For 7 crystals with the fluorite structure that contain fluorine, the minimum direct gaps given below were obtained from PBEsol calculations performed in Elk. The mean atomic mass follows from the formula alone and was not calculated.

```
crystal  mean atomic mass (u)  minimum direct gap (eV)
CaF2                     26.0                     7.48
BaF2                     58.4                     6.88
SrF2                     41.9                     7.00
MgF2                     20.8                     6.92
CdF2                     50.1                     3.43
HgF2                     79.5                     0.78
PbF2                     81.7                     4.46
```

Among the entries, the largest minimum direct gap belongs to CaF2, at 7.48 eV, and the smallest to HgF2, at 0.78 eV. The data show a tendency for the minimum direct gap to be smaller in crystals whose mean atomic mass is higher. Comparing CaF2 with MgF2 gives a counterexample. The mean atomic mass of CaF2 (26.0 u) exceeds that of MgF2 (20.8 u), while the minimum direct gap of CaF2 (7.48 eV) is larger than that of MgF2 (6.92 eV). For MgF2 6.92 eV, CaF2 7.48 eV, SrF2 7.00 eV, BaF2 6.88 eV, which differ only in one element taken down a group, the minimum direct gap rises at some steps and falls at others.